The following band gaps of 14 crystals that contain selenium were calculated with Elk at the PW91 level. Structures used here come from an earlier relaxation with PBE. The mean atomic mass needs no calculation of the crystal and is derived from the formula alone.

```
crystal,structure,mean atomic mass (u),band gap (eV)
CsAuSe,Cmcm,136.28,1.7
Cd2HgTe2Se,I-4m2,126.60,0.0
SnPbSe2,P4/mmm,120.96,0.0
LaSe,rock salt,108.94,0.0
BaSe,rock salt,108.15,2.0
CdSe,zinc blende,95.69,0.4
Cd3Se2S,I-4m2,87.87,0.6
GeSe,R3m,75.80,0.5
ZnSe,zinc blende,72.18,1.1
BeSe,zinc blende,43.99,2.7
Mg3Se2S,I-4m2,43.82,2.7
Be4Se3S,P-43m,38.13,2.6
Be2SeS,P-4m2,32.26,2.5
Be4SeS3,P-43m,26.40,2.7
```

Crystals with a larger band gap mostly have a lower mean atomic mass, though not without exception. The tendency does not hold for CsAuSe and CdSe. With a larger band gap (1.7 eV against 0.4 eV), CsAuSe still has a higher mean atomic mass (136.28 u against 95.69 u). The mean band gap is 2.6 eV for the 4 crystals that contain beryllium and 0.9 eV for all others.